# Maximum atomic spin moments across crystals of three elements

The table below collects the maximum atomic spin moments for 11 crystals of three elements, computed with r2SCAN in VASP 6.6.1. For the structures, we used ones already relaxed with rVV10, a separate method from the one used here. As for the mean atomic mass, that's read straight off the formula rather than computed.

| crystal | structure | mean atomic mass (u) | max. spin moment of an atom (μB) |
|---|---|---|---|
| Mn2PCl | P3m1 | 44.1 | 4.020 |
| NbVS4 | P-6m2 | 45.3 | 1.098 |
| MnBrN | P-6m2 | 49.6 | 4.454 |
| Mn2PBr | P3m1 | 55.2 | 4.020 |
| Mn2PI | P3m1 | 66.9 | 4.078 |
| TiTeS | P-6m2 | 69.2 | 0.162 |
| VSnSe4 | P2/m | 80.9 | 1.502 |
| Zr2MoSe6 | C2/m | 83.6 | 1.845 |
| MoSn2Se6 | C2/m | 89.7 | 1.510 |
| V2Ge2Te5 | P-3m1 | 98.3 | 2.285 |
| ReSbBr | P-6m2 | 129.3 | 2.538 |

There is no obvious connection in this table between the mean atomic mass of a crystal and its maximum atomic spin moment. If we look down the maximum atomic spin moment column, MnBrN has the largest maximum atomic spin moment, 4.454 μB, while TiTeS has the smallest maximum atomic spin moment, 0.162 μB.